For 12 crystals that contain gallium, the elastic constant C11 and Poisson's ratio were computed at the PET-OMAD-S level with UPET. The results are collected in the table.

| crystal | C11 (GPa) | Poisson's ratio |
|---|---|---|
| Sc2AlGaN4 (P4/mmm) | 473.6 | 0.2081 |
| GaN (rock salt) | 367.2 | 0.2408 |
| AlGaO3 (R3c) | 414.6 | 0.2686 |
| Al2GaSb2As (P3m1) | 98.6 | 0.2697 |
| Ga2InAs2P (P3m1) | 108.2 | 0.2854 |
| SrGa2Ir3 (P6/mmm) | 247.7 | 0.2952 |
| GaInTe2 (P4/mmm) | 74.1 | 0.3314 |
| GaInAsP3 (P3m1) | 102.5 | 0.3412 |
| ScGaNi2 (Heusler) | 170.8 | 0.3568 |
| GaAlSb2 (R-3m) | 85.3 | 0.3570 |
| TiGaNi2 (Heusler) | 194.4 | 0.3650 |
| Ga3In2AuBi6 (P3m1) | 53.6 | 0.3819 |

- The highest Poisson's ratio in the table is found for Ga3In2AuBi6 (0.3819), the lowest for Sc2AlGaN4 (0.2081).
- The Poisson's ratio is mostly lower where the elastic constant C11 is higher.
- This tendency is not followed by TiGaNi2 and Al2GaSb2As. Although TiGaNi2 has the higher elastic constant C11 (194.4 GPa against 98.6 GPa), its Poisson's ratio is higher (0.3650 against 0.2697).
- When the 4 crystals that contain aluminium are taken separately, their mean Poisson's ratio is 0.2758, against 0.3247 for all others.